Below are maximum gap near the Fermi level and maximum shift of a host atom of 9 point defects in crystals that contain germanium. The values come from PBE calculations run in the unnamed plane-wave code.

```
crystal     crystal structure                                             defect  max. gap near the Fermi level (eV)  max. shift of a host atom (Å)
SiGe                     P2_1                   H interstitial, cell of 33 atoms                                 0.2                            0.5
Zn2SiGeAs4                I-4         Zn vacancy (site 1 of 2), cell of 39 atoms                                 0.5                            0.3
Ge3N4                  P6_3/m                       Ge vacancy, cell of 41 atoms                                 1.1                            0.3
Si3Ge2SnN8                 Pm                  Sn interstitial, cell of 43 atoms                                 1.5                            2.4
GeS                         –          S-on-Ge antisite, sheet, cell of 32 atoms                                 1.5                            0.6
AlGaGeO5                   Pc         Al vacancy (5-fold site), cell of 31 atoms                                 2.2                            0.5
Si9Ge3N16                  P1  Ge-on-Si antisite (site 9 of 9), cell of 28 atoms                                 3.7                            0.1
Si2GeO6                    C2                   F interstitial, cell of 37 atoms                                 4.0                            0.6
Mg2SiGeO6                  R3         Mg vacancy (site 1 of 2), cell of 39 atoms                                 4.2                            0.2
```

Of all entries, the Mg vacancy in Mg2SiGeO6 shows the largest maximum gap near the Fermi level (4.2 eV) and the H interstitial in SiGe the smallest (0.2 eV). The table gives no clear connection between maximum gap near the Fermi level and maximum shift of a host atom. For the 3 crystals that contain oxygen, the mean maximum gap near the Fermi level comes to 3.5 eV. The other crystals give 1.4 eV.